### Computed lattice parameter c and lattice parameter b for a set of crystals of space group C222

The following table reports the lattice parameter c and lattice parameter b of 10 crystals of space group C222. All values were computed at the optB86b-vdW level with VASP 6.6.1.

```
crystal    c (Å)   b (Å)
HfW2Si6    6.541   8.180
HfMo2Si6   6.538   8.186
Ti3VSi8    4.746   8.484
Ti3TaSi8   4.809   8.571
Y2Sc5AlN8  6.477   9.081
Y2Sc5GaN8  6.499   9.126
Y2Sc5InN8  6.553   9.218
CoAuSn8    6.419  11.503
CoAgSn8    6.424  11.521
CoCuSn8    6.292  11.545
```

We find no systematic dependence of the lattice parameter b on the lattice parameter c among these crystals. Despite a similar lattice parameter c, 6.477 Å for Y2Sc5AlN8 and 6.424 Å for CoAgSn8, the two crystals differ considerably in lattice parameter b: 9.081 Å and 11.521 Å. Replacing one element by the next member of its group raises the lattice parameter c each time: Y2Sc5AlN8 6.477 Å, Y2Sc5GaN8 6.499 Å, Y2Sc5InN8 6.553 Å. For the 4 crystals that contain silicon, the mean lattice parameter c amounts to 5.659 Å. The remaining crystals average 6.444 Å.